## Calculated minimum direct gaps for crystals of space group P4/mmm that contain oxygen

Below you find the minimum direct gaps for 8 crystals of space group P4/mmm that contain oxygen. The numbers are calculated values. We used optB88-vdW in SIESTA. The structures used here come from an earlier relaxation with PBE. Mean atomic mass comes straight from the chemical formula, not from the calculations.

\begin{tabular}{lrr}
\hline
crystal & minimum direct gap (eV) & mean atomic mass (u) \\
\hline
KTi2AlO6 & 1.331 & 25.78 \\
La2LuAlO6 & 1.355 & 57.58 \\
Sr2ScTaO6 & 1.480 & 49.71 \\
Ba3Ti2SnO9 & 1.974 & 51.36 \\
Ba2ZrSnO6 & 2.067 & 58.06 \\
La2ScAlO6 & 2.990 & 44.58 \\
Ba2ZrHfO6 & 3.446 & 64.04 \\
BaSrHf2O6 & 3.888 & 67.79 \\
\hline
\end{tabular}

BaSrHf2O6 has the largest minimum direct gap in the table, at 3.888 eV. KTi2AlO6 has the smallest minimum direct gap, at 1.331 eV. Crystals with a larger minimum direct gap tend to have a higher mean atomic mass as well. The tendency does not always hold. For La2ScAlO6 the minimum direct gap is 2.990 eV, for La2LuAlO6 it is 1.355 eV. The mean atomic mass of La2ScAlO6 is 44.58 u, which is lower than the 57.58 u of La2LuAlO6. The 4 crystals that contain barium have a mean minimum direct gap of 2.844 eV. For the others the mean is 1.789 eV.